Below are the longitudinal speed of sound, bulk modulus, minimum direct gap and formation energy of 8 crystals of space group F-43m. All values come from calculations with PBEsol in Quantum ESPRESSO.

| crystal | longitudinal speed of sound (km/s) | bulk modulus (GPa) | minimum direct gap (eV) | formation energy (eV/atom) |
|---|---|---|---|---|
| Y4MgZnS8 | 5.4 | 69.25 | 1.0 | −1.8253 |
| ZrSiO4 | 7.9 | 107.15 | 5.0 | −3.0493 |
| TiSiO4 | 9.0 | 117.00 | 4.4 | −2.9520 |
| MgZnGa4O8 | 7.2 | 187.58 | 3.0 | −2.0449 |
| Hf5GeN8 | 6.0 | 223.13 | 0.8 | −1.4785 |
| ZrSi4GeN8 | 9.5 | 259.50 | 3.1 | −0.9720 |
| HfSi4GeN8 | 8.7 | 263.26 | 3.2 | −0.9953 |
| TiSi4GeN8 | 10.5 | 274.81 | 3.1 | −1.0191 |

On the whole, the bulk modulus and the longitudinal speed of sound rise together: where the bulk modulus is higher, the longitudinal speed of sound is mostly higher too. Compare Hf5GeN8 with ZrSiO4: the bulk modulus is higher for Hf5GeN8 (223.13 GPa) than for ZrSiO4 (107.15 GPa), while the longitudinal speed of sound of Hf5GeN8 (6.0 km/s) is lower than that of ZrSiO4 (7.9 km/s). This is an exception to the tendency.

Some of these crystals exist only on paper, and calculations like these do not show which of them can be made.